Here we collect the formation energy and density of states near the Fermi level of 13 crystals that contain carbon. The values come from calculations with PBE, run in CP2K. The formula alone gives the mean atomic mass. No calculation is needed for it.

| crystal | structure | formation energy (eV/atom) | mean atomic mass (u) | DOS within 0.2 eV of the Fermi level (states/eV per atom) |
|---|---|---|---|---|
| V8CN | P4/mmm | -0.3119 | 43.4 | 1.29 |
| Y3Ti3Al2C2 | P4mm | -0.3606 | 48.8 | 0.70 |
| VWC2 | P-6m2 | -0.2153 | 64.7 | 0.68 |
| Ta2GeC | P-4m2 | 0.2566 | 111.6 | 0.64 |
| TaV3C4 | Pm-3m | -0.5277 | 47.7 | 0.56 |
| NbAlWC | P-6m2 | -0.3156 | 78.9 | 0.40 |
| Ti5CN4 | Immm | -1.6453 | 30.7 | 0.38 |
| HfTi2CN2 | I4/mmm | -1.4767 | 52.4 | 0.38 |
| TaNb4CN4 | P3m1 | -1.0611 | 62.1 | 0.30 |
| NbMoCN | P6_3mc | -0.5585 | 53.7 | 0.27 |
| Ge2Sn5C3 | R3m | 0.6982 | 77.5 | 0.21 |
| SiGeC | P3m1 | 0.4946 | 37.6 | 0.20 |
| Ge3Sn2C3 | P3m1 | 0.7382 | 61.4 | 0.13 |

The formation energy and the density of states near the Fermi level appear unrelated in this table. The formation energy of V8CN (-0.3119 eV/atom) is close to that of NbAlWC (-0.3156 eV/atom). The density of states near the Fermi level is not. It is 1.29 states/eV per atom for V8CN and 0.40 states/eV per atom for NbAlWC.